The table below lists the Young's modulus and transverse speed of sound of 11 crystals that contain lithium, all calculated with LDA in SIESTA 5.4.2.

```
crystal                    Young's modulus (GPa)  transverse speed of sound (km/s)
Li3In (Fm-3m)                                 51                              2.47
LiCu3O2 (R-3m)                                15                              0.99
LiTaO3 (R3c)                                 232                              3.51
LiTaO3 (cubic perovskite)                    294                              4.16
LiCo2Si (Heusler)                            333                              4.53
LiTaNbAgO6 (R3)                              173                              3.02
Li3BrCl2 (I4/mmm)                             63                              3.02
Li2O (antifluorite)                          172                              5.89
CsLiSe (P4/nmm)                               37                              1.80
CaLi2 (cubic Laves)                           21                              2.63
RbLiSe (P4/nmm)                               36                              1.92
```

The transverse speed of sound generally follows the Young's modulus. Crystals with a higher Young's modulus mostly show a higher transverse speed of sound, even if not all of them do. Compare LiTaO3 (R3c) with Li2O. LiTaO3 (R3c) has a higher Young's modulus, 232 GPa against 172 GPa, and still its transverse speed of sound, at 3.51 km/s, is lower than that of Li2O, at 5.89 km/s. LiTaNbAgO6 and Li2O have nearly the same Young's modulus, 173 GPa and 172 GPa, but clearly different transverse speeds of sound: 3.02 km/s against 5.89 km/s.